**Films with (100) faces compared by ionisation energy and band gap**

For 8 films with (100) faces, the ionisation energy and band gap were calculated with r2SCAN in GPAW 26.7.0, and the results are collected below.

```
crystal         crystal structure    film  ionisation energy (eV)  band gap (eV)
SiO2(100)                  rutile  12.6 Å                   8.977           5.66
SiC(100)                     Pmma   9.0 Å                   4.420           0.36
NbSi2BiO8(100)              I-4m2   3.4 Å                   6.696           1.44
GeO2(100)                  rutile   8.9 Å                   8.843           2.88
CdHgS2(100)                Pca2_1   7.2 Å                   6.044           1.67
Pb2SeS(100)                Pmn2_1   8.6 Å                   4.712           1.40
ZrSO(100)                  P4/nmm   7.2 Å                   6.130           2.20
BaTeS2(100)               P-42_1m  14.4 Å                   5.468           1.47
```

The band gap ranges from 0.36 eV for SiC(100) up to 5.66 eV for SiO2(100). The band gap and the ionisation energy largely go together: a larger band gap usually comes with a higher ionisation energy. CdHgS2(100) and NbSi2BiO8(100) provide a counterexample. The band gap of CdHgS2(100) is larger (1.67 eV against 1.44 eV), but the ionisation energy of CdHgS2(100) is lower (6.044 eV against 6.696 eV). A mean band gap of 3.04 eV belongs to the 4 crystals that contain oxygen, and one of 1.22 eV to all the others.